Computed minimum direct gap and ionisation energy across films with (100) faces

The table below lists the minimum direct gap and ionisation energy of 10 films with (100) faces. All values were calculated with HSE06 in VASP 6.6.1. Lattice and atomic positions were taken from an earlier relaxation carried out with r2SCAN.

| crystal | crystal structure | film | minimum direct gap (eV) | ionisation energy (eV) |
|---|---|---|---|---|
| SnPbTeSe(100) | P4/nmm | 6.6 Å | 0.9 | 4.496 |
| NaCuSe(100) | P4/nmm | 10.1 Å | 1.1 | 4.196 |
| Sc2GeTe4(100) | I-4m2 | 8.7 Å | 1.2 | 5.024 |
| Al4InSb4P(100) | I-4 | 19.2 Å | 1.2 | 5.327 |
| Cd2TeSe(100) | P4/nmm | 4.2 Å | 1.4 | 5.209 |
| GaIn2Sb3(100) | Imm2 | 9.0 Å | 1.4 | 4.927 |
| Ge(100) | P4_32_12 | 11.9 Å, H-capped | 1.6 | 5.199 |
| AlIn2Sb3(100) | I-4m2 | 4.5 Å | 1.7 | 5.263 |
| Zn5TeS4(100) | I-4m2 | 5.9 Å | 2.4 | 5.565 |
| TiGeO4(100) | I-4m2 | 3.7 Å | 5.6 | 9.261 |

Of all crystals in the table, TiGeO4(100) has the highest ionisation energy, at 9.261 eV, and NaCuSe(100) the lowest, at 4.196 eV. In most pairs of crystals, the one with the higher ionisation energy also has the larger minimum direct gap. The ionisation energy of Al4InSb4P(100) is higher than that of Ge(100), 5.327 eV compared with 5.199 eV, and still its minimum direct gap is smaller: 1.2 eV for Al4InSb4P(100), 1.6 eV for Ge(100).